### Table of elastic constant C44 and volume per atom for crystals of the CsCl type

For 12 crystals of the CsCl type, we calculated the elastic constant C44 and volume per atom with SevenNet-0, running SevenNet 0.13.0. Here is what came out.

| crystal | C44 (GPa) | volume per atom (Å³) |
|---|---|---|
| LiGd | 22.58 | 26.43 |
| LuIr | 43.34 | 18.88 |
| NiB | 75.50 | 7.91 |
| LaIn | 12.13 | 31.04 |
| YZn | 20.06 | 22.97 |
| TiMo | 30.55 | 15.82 |
| ZrRh | 31.91 | 18.06 |
| NaAg | 19.91 | 22.59 |
| ScCu | 23.06 | 17.24 |
| GaIr | 21.37 | 14.40 |
| AlIr | 45.74 | 13.75 |
| AlFe | 137.73 | 11.83 |

LaIn comes out on top for volume per atom with 31.04 Å³, while NiB sits at the bottom with 7.91 Å³. Where the elastic constant C44 is higher, the volume per atom is usually smaller. LuIr and GaIr go against this. The elastic constant C44 of LuIr is higher (43.34 GPa versus 21.37 GPa), but its volume per atom, 18.88 Å³, is larger than the 14.40 Å³ of GaIr.